**Substitution energy, change in volume per atom, maximum gap near the Fermi level and distance to the site's neighbours of point defects in crystals that contain nitrogen**

The substitution energy, change in volume per atom, maximum gap near the Fermi level and distance to the site's neighbours shown here for 8 point defects in crystals that contain nitrogen were not measured but calculated, with PBE as implemented in the unnamed plane-wave code.

| crystal | crystal structure | defect | substitution energy (eV) | change in volume (%) | max. gap near the Fermi level (eV) | mean distance to neighbours (Å) |
|---|---|---|---|---|---|---|
| AlGaB4N6 | Cm | Zn-doped, cell of 72 atoms | 4.118 | 0.210 | 4.0 | 1.89 |
| ScGa2N3 | P6_3mc | C-doped, cell of 48 atoms | 3.254 | 0.456 | 1.2 | 2.07 |
| GaN | zinc blende | C-doped, cell of 32 atoms | 3.201 | 0.678 | 1.5 | 1.97 |
| Li3N | P6/mmm | C-doped, +1% biaxial strain in the (0001) plane, cell of 32 atoms | 3.600 | 1.178 | 0.6 | 2.13 |
| AlN | zinc blende | Sc-doped, cell of 54 atoms | 0.256 | 1.287 | 3.3 | 2.05 |
| AlGa5N6 | Cm | In-doped, cell of 48 atoms | 1.597 | 1.387 | 1.9 | 2.12 |
| BaSrCa2N2Cl2 | R3m | Te-doped, cell of 32 atoms | 2.956 | 2.367 | 1.9 | 3.13 |
| Si3Ge3N8 | P-6 | S-doped, cell of 42 atoms | 3.901 | 3.282 | 2.1 | 2.27 |

The largest distance to the site's neighbours in the table was found for Te-doped BaSrCa2N2Cl2 (3.13 Å), the smallest for Zn-doped AlGaB4N6 (1.89 Å). Crystals with a larger change in volume per atom generally also had a larger distance to the site's neighbours.

A comparison of C-doped GaN and C-doped ScGa2N3 gave a contrary result: C-doped GaN had a larger change in volume per atom (0.678 %, against 0.456 % for C-doped ScGa2N3), but its distance to the site's neighbours was smaller (1.97 Å, against 2.07 Å). The 4 crystals that contain gallium had a mean distance to the site's neighbours of 2.01 Å, against 2.40 Å for the others. The defects carried no charge, and their energies were referenced to the pure elements as the source and sink of atoms.